Calculated minimum direct gap and formation energy of crystals of three elements

This table lists 7 crystals of three elements together with their minimum direct gap and formation energy, each computed with rMS-RPBEl as implemented in VASP 6.6.1.

| crystal | minimum direct gap (eV) | formation energy (eV/atom) |
|---|---|---|
| HfGeO4 (Cmmm) | 1.9 | -2.356 |
| MgSb2O6 (C2/m) | 1.6 | -1.451 |
| BaWO4 (I4_1/a) | 4.9 | -2.501 |
| Ga2BP3 (Imm2) | 1.5 | -0.290 |
| MgBi2O6 (C2/m) | 0.3 | -0.914 |
| Ba2SiO4 (I4/mmm) | 3.8 | -2.533 |
| Zn5CdTe6 (P31m) | 1.2 | -0.430 |

On the whole, the data show an inverse tendency, with a smaller minimum direct gap mostly found alongside a higher formation energy. Ga2BP3 and MgBi2O6 run counter to this tendency. The formation energy of Ga2BP3 (-0.290 eV/atom) exceeds that of MgBi2O6 (-0.914 eV/atom), whereas the minimum direct gap of Ga2BP3 (1.5 eV) is larger than that of MgBi2O6 (0.3 eV). Of the crystals considered, Ga2BP3 has the highest formation energy, at -0.290 eV/atom, whereas Ba2SiO4 has the lowest, at -2.533 eV/atom.